Transverse speed of sound and basal-plane Drude plasma energy for a set of crystals of the NiAs type

This table holds calculated transverse speed of sound and basal-plane Drude plasma energy for 7 crystals of the NiAs type. The calculations were done in VASP 6.6.1 at the PBE level.

| crystal | transverse speed of sound (km/s) | basal-plane Drude plasma energy (eV) |
|---|---|---|
| PtPb | 1.423 | 6.9 |
| PtBi | 1.447 | 7.3 |
| PtSb | 1.614 | 6.5 |
| FeSe | 2.282 | 4.8 |
| TiAs | 3.342 | 2.9 |
| TaN | 3.777 | 2.5 |
| ZrN | 4.457 | 3.5 |

As a rule, the basal-plane Drude plasma energy is lower where the transverse speed of sound is higher, though the rule is not strict. Compare PtBi with PtPb. The transverse speed of sound of PtBi is higher (1.447 km/s against 1.423 km/s), while its basal-plane Drude plasma energy is higher (7.3 eV against 6.9 eV), contrary to the tendency. The 3 crystals that contain platinum have a mean transverse speed of sound of 1.495 km/s. For the others, the mean is 3.465 km/s. The transverse speed of sound ranges from 1.423 km/s for PtPb to 4.457 km/s for ZrN.